# Values of density and formation energy for crystals of space group Cmmm that contain nitrogen

The density and formation energy shown here for 6 crystals of space group Cmmm that contain nitrogen come from PET-OMat-S calculations run in UPET.

| crystal | density (g/cm³) | formation energy (eV/atom) |
|---|---|---|
| Zr2GaInN4 | 7.2 | −0.6931 |
| TiMoN | 7.1 | −0.8439 |
| YScInN3 | 6.1 | −1.1074 |
| YZr2InN4 | 7.1 | −1.1869 |
| Sc4AlGaN6 | 4.6 | −1.4508 |
| Ti3CN2 | 5.2 | −1.5062 |

At 7.2 g/cm³, the density of Zr2GaInN4 is the highest density here. The lowest density is that of Sc4AlGaN6, at 4.6 g/cm³. The formation energy and the density mostly move together, so a higher formation energy usually means a higher density. Not every pair fits. The formation energy of YScInN3 is higher than that of YZr2InN4 (−1.1074 eV/atom against −1.1869 eV/atom), and still the density of YScInN3 is lower (6.1 g/cm³ against 7.1 g/cm³). The mean density is 6.8 g/cm³ across the 3 crystals that contain indium, compared with 5.6 g/cm³ across the others.